## Formation energies of crystals that contain strontium

The following 8 crystals that contain strontium were calculated with SCAN in VASP 6.6.1, and the table reports their formation energies. The mean atomic mass given in the table is derived from the composition alone.

| crystal | structure | mean atomic mass (u) | formation energy (eV/atom) |
|---|---|---|---|
| BaSrZrHfO6 | F-43m | 59.07 | -3.706 |
| BaSrHfTiO6 | F-43m | 54.73 | -3.632 |
| BaSrHfNbO6 | F-43m | 59.23 | -3.430 |
| BaSrZrNbO6 | F-43m | 50.51 | -3.347 |
| BaSrTiNbO6 | F-43m | 46.17 | -3.306 |
| SrAl2SnO6 | I-42m | 35.63 | -2.773 |
| SrGa2Pt3 | P6/mmm | 135.38 | -1.021 |
| SrCa3 | Cu3Au type | 51.96 | 0.015 |

In this set of crystals, the formation energy shows no clear dependence on the mean atomic mass. The series BaSrTiNbO6 -3.306 eV/atom, BaSrZrNbO6 -3.347 eV/atom, BaSrHfNbO6 -3.430 eV/atom shows the formation energy decreasing steadily as one element moves down its group.